A survey of maximum zone-centre phonon frequency without LO shift, lattice parameter c and refractive index in crystals of space group P4/nmm

Here we compare 7 crystals of space group P4/nmm in terms of their maximum zone-centre phonon frequency without LO shift, lattice parameter c and refractive index. The values were computed with PBEsol, using the unnamed code.

| crystal | max. phonon at Γ, no LO shift (cm⁻¹) | c (Å) | long-wavelength refractive index |
|---|---|---|---|
| YClO | 520 | 6.5801 | 2.103 |
| LaClO | 460 | 6.8442 | 2.116 |
| KLiSe | 371 | 7.1825 | 2.029 |
| PbClF | 287 | 7.1933 | 2.191 |
| KMgP | 341 | 7.5211 | 2.473 |
| PbBrF | 262 | 7.5577 | 2.353 |
| PbIF | 267 | 9.1419 | 2.445 |

- The refractive index is highest for KMgP (2.473) and lowest for KLiSe (2.029).
- Crystals with a higher refractive index mostly show a larger lattice parameter c too, even if a few do not follow this pattern.
- One exception is YClO: its refractive index of 2.103 is higher than that of KLiSe (2.029), but its lattice parameter c, 6.5801 Å, is smaller than the 7.1825 Å of KLiSe.
- For the 3 crystals that contain chlorine, the refractive index averages 2.137. The other crystals in the table average 2.325.
- In the series PbClF 2.191, PbBrF 2.353, PbIF 2.445, only one element changes, moving down a group of the periodic table, and the refractive index rises at every step.